## Table: density of states near the Fermi level, volume per atom and lattice parameter c for crystals of space group P-62m that contain germanium

Here are the calculated density of states near the Fermi level, volume per atom and lattice parameter c for 12 crystals of space group P-62m that contain germanium, obtained with LDA in GPAW 26.7.0. The mean atomic masses are taken from the formulas and were not calculated.

| crystal | mean atomic mass (u) | DOS within 0.2 eV of the Fermi level (states/eV per atom) | volume per atom (Å³) | c (Å) |
|---|---|---|---|---|
| W6Si2Ge | 136.9 | 0.60 | 14.440 | 3.04 |
| Hf3Cu4Ge2 | 103.9 | 0.32 | 14.739 | 3.93 |
| Ti3Ta3SiGe2 | 95.5 | 0.79 | 15.400 | 3.53 |
| Pd6Si2Ge | 85.3 | 0.22 | 13.898 | 3.43 |
| MnPdGe | 78.0 | 0.33 | 13.736 | 2.98 |
| ScAgGe | 75.2 | 0.19 | 17.250 | 3.96 |
| CaCdGe | 75.0 | 0.10 | 21.339 | 4.37 |
| ScRuGe | 72.9 | 0.31 | 15.358 | 3.40 |
| Ti3Pd3Si2Ge | 65.7 | 0.53 | 14.447 | 3.71 |
| ScZnGe | 61.0 | 0.78 | 16.358 | 3.85 |
| ScFeGe | 57.8 | 0.69 | 14.270 | 3.44 |
| Ti6Si2Ge | 46.2 | 0.61 | 15.089 | 3.39 |

Crystals with a larger lattice parameter c mostly have a larger volume per atom as well, though not without exceptions. Compare Hf3Cu4Ge2 with Ti3Ta3SiGe2: lattice parameter c 3.93 Å against 3.53 Å, volume per atom 14.739 Å³ against 15.400 Å³. The lattice parameter c of Hf3Cu4Ge2 is larger, and still its volume per atom is smaller. The lattice parameter c is largest for CaCdGe (4.37 Å) and smallest for MnPdGe (2.98 Å).